In the table, 9 crystals of two elements are listed together with their mean nearest-neighbour distance and minimum optical phonon frequency, obtained from PW91 calculations performed in SIESTA.

```
crystal  structure  mean nearest-neighbour distance (Å)  min. optical phonon at Γ (cm⁻¹)
TiO2        rutile                                1.960                           -56.92
AgP2        P2_1/c                                2.322                            56.56
ZnSe      wurtzite                                2.475                            58.89
Na3As        Fm-3m                                3.109                            75.48
ZnS       wurtzite                                2.350                            84.27
Na3P         Fm-3m                                3.035                           113.75
GaN       wurtzite                                1.973                           132.82
ZrN      NiAs type                                2.305                           172.78
WP         WC type                                2.477                           384.05
```

The mean nearest-neighbour distances range from 1.960 Å for TiO2 to 3.109 Å for Na3As. For the crystals listed here, the minimum optical phonon frequency and the mean nearest-neighbour distance appear to be unrelated.

In the table of phonon frequencies, negative values denote imaginary frequencies. Their presence indicates that the structure is not stable in this form.